## Volume per atom and density of crystals of two elements

For 8 crystals of two elements, the volume per atom and density given here were calculated with PBE, using VASP. While the other quantities are calculated, the mean atomic mass is fixed by the chemical formula.

```
crystal,mean atomic mass (u),volume per atom (Å³),density (g/cm³)
Pt3Se2 (P4/mmm),148.64,22.85,10.80
Tl3F2 (R-3m),130.23,23.66,9.14
Dy3Br (P6/mmm),141.85,33.05,7.13
MoH2 (cubic Laves),32.66,8.01,6.77
CsAg3 (Cu3Au type),114.13,28.52,6.64
SiSe (WC type),53.53,20.23,4.39
PC3 (Cu3Au type),16.75,8.68,3.21
Cs2Rb3 (Pm-3m),104.44,122.63,1.41
```

Crystals with a higher density tend, on the whole, to have a higher mean atomic mass as well. MoH2 and Cs2Rb3 illustrate that the relation is not strict: MoH2 has the higher density of the two (6.77 g/cm³ against 1.41 g/cm³), yet the lower mean atomic mass (32.66 u against 104.44 u). For Cs2Rb3, the volume per atom is 122.63 Å³, while for MoH2 it is 8.01 Å³. This difference accounts for the lower density of Cs2Rb3, despite its heavier atoms.